The table below lists the calculated formation energy, band gap and effective electron mass of 10 crystals of four elements, obtained with PBEsol in ABINIT 10.8.3.

```
crystal      structure  formation energy (eV/atom)  band gap (eV)  electron mass (mₑ)
CsGeBrCl2       P4/mmm                     −1.3509          0.305               0.069
MgZn8CdSe10         Pm                     −0.6954          1.144               0.096
BeCdSeS            R3m                     −0.5921          1.055               0.153
Mg2HfTiO6         I4/m                     −2.8627          2.621               0.354
Li2WGeO6          P4/m                     −1.9814          1.694               0.383
HfTiSn2O8        I-42m                     −2.4665          2.346               0.472
Li3AgH8N4          I-4                     −0.4214          1.750               0.513
LaYH6O6            P-6                     −2.0158          3.752               0.553
Sr3ZrTi2O9       P-3m1                     −3.2861          2.229               0.574
ZrHfTi2O8          I-4                     −3.3476          3.240               4.910
```

There is a general trend for the effective electron mass to be larger where the band gap is larger. Not every crystal follows this pattern. Compare Mg2HfTiO6 and Li3AgH8N4, whose band gap values are 2.621 eV and 1.750 eV, respectively. Although the band gap of Mg2HfTiO6 is larger, its effective electron mass (0.354 mₑ) is smaller than that of Li3AgH8N4 (0.513 mₑ).